For 11 crystals that contain silicon, the density, volume per atom and formation energy were calculated with PBEsol, using the unnamed plane-wave code. The results are gathered in the table below.

```json
[
  {"crystal": "Li2CdCo6Si3 (Cmmm)", "density (g/cm³)": 7.0, "volume per atom (Å³)": 11.2, "formation energy (eV/atom)": -0.287},
  {"crystal": "Co3Ru2Si5 (P4/mmm)", "density (g/cm³)": 7.7, "volume per atom (Å³)": 11.2, "formation energy (eV/atom)": -0.581},
  {"crystal": "ZrReSi (P-62m)", "density (g/cm³)": 10.7, "volume per atom (Å³)": 15.7, "formation energy (eV/atom)": -0.822},
  {"crystal": "NaCuSi (P6_3/mmc)", "density (g/cm³)": 3.2, "volume per atom (Å³)": 19.5, "formation energy (eV/atom)": 0.192},
  {"crystal": "Si2Ge (Cm)", "density (g/cm³)": 3.4, "volume per atom (Å³)": 20.9, "formation energy (eV/atom)": 0.010},
  {"crystal": "SiGeO4 (P6_3mc)", "density (g/cm³)": 2.4, "volume per atom (Å³)": 18.9, "formation energy (eV/atom)": -2.176},
  {"crystal": "Si4Ge5Pb2C (P3m1)", "density (g/cm³)": 6.0, "volume per atom (Å³)": 20.7, "formation energy (eV/atom)": 0.412},
  {"crystal": "CoNiSiGe (P2_1/m)", "density (g/cm³)": 7.4, "volume per atom (Å³)": 12.3, "formation energy (eV/atom)": -0.467},
  {"crystal": "ZrNi6Si3Ge3 (P-6m2)", "density (g/cm³)": 7.6, "volume per atom (Å³)": 12.6, "formation energy (eV/atom)": -0.521},
  {"crystal": "Zr2SiGe (Pmn2_1)", "density (g/cm³)": 6.6, "volume per atom (Å³)": 17.8, "formation energy (eV/atom)": -0.959},
  {"crystal": "Ni4Si3Ge (Pm)", "density (g/cm³)": 6.7, "volume per atom (Å³)": 12.1, "formation energy (eV/atom)": -0.528}
]
```

If we compare the density with the volume per atom, we see a general tendency for a higher density to come with a smaller volume per atom. We should not read too much into this tendency. For ZrReSi the density is 10.7 g/cm³ and for Li2CdCo6Si3 it is 7.0 g/cm³, so ZrReSi has the higher density. Its volume per atom, however, is larger, at 15.7 Å³ against 11.2 Å³.

Density is the mean atomic mass divided by the volume per atom. For ZrReSi the volume per atom is larger than for Li2CdCo6Si3, but the mean atomic mass is also larger, 101.8 u against 47.0 u, and this is why ZrReSi ends up denser. If we take the 3 crystals that contain zirconium, their mean density is 8.3 g/cm³. For the remaining crystals it is 5.5 g/cm³. Although Zr2SiGe and Ni4Si3Ge differ little in density (6.6 g/cm³ against 6.7 g/cm³), their volumes per atom are clearly apart: 17.8 Å³ against 12.1 Å³. Of all the crystals listed, ZrReSi has the highest density, at 10.7 g/cm³. The lowest density belongs to SiGeO4, at 2.4 g/cm³.